# Calculated net spin moment per atom and Fermi velocity of crystals that contain manganese

For 9 crystals that contain manganese, net spin moment per atom and Fermi velocity were calculated with VASP at the r2SCAN level, and the results are collected below. The crystal structures used here had been relaxed beforehand with PBE. Only the mean atomic mass does not come from the calculations, since it follows directly from the formula.

```
crystal   structure  mean atomic mass (u)  net moment per atom (μB)  mean Fermi velocity (×10⁵ m/s)
Mn2HgSn        Pmmm                 107.3                     1.956                             4.0
Mn2PdPt      P4/mmm                 102.8                     2.288                             6.9
MnCdTe2      P4/mmm                 105.6                     1.226                             5.3
Mn2PdPt        P4mm                 102.8                     1.970                             3.7
NbMnP2        P-3m1                  52.4                     0.616                             3.6
Mn2FeNi      P4/mmm                  56.1                     2.389                             3.2
VMnAs2        P-3m1                  63.9                     1.171                             3.5
MnW            Cmmm                 119.4                     1.033                             4.5
Mn3Ni    Cu3Au type                  55.9                     2.172                             2.4
```

At 6.9 ×10⁵ m/s, the Fermi velocity of Mn2PdPt (P4/mmm) is the highest in the set, while Mn3Ni comes lowest with 2.4 ×10⁵ m/s. As a rule, a higher mean atomic mass goes along with a higher Fermi velocity in this table. For Mn2HgSn and Mn2PdPt (P4/mmm), things go the other way: Mn2HgSn leads in mean atomic mass with 107.3 u against 102.8 u, but its Fermi velocity is lower, at 4.0 ×10⁵ m/s compared with 6.9 ×10⁵ m/s.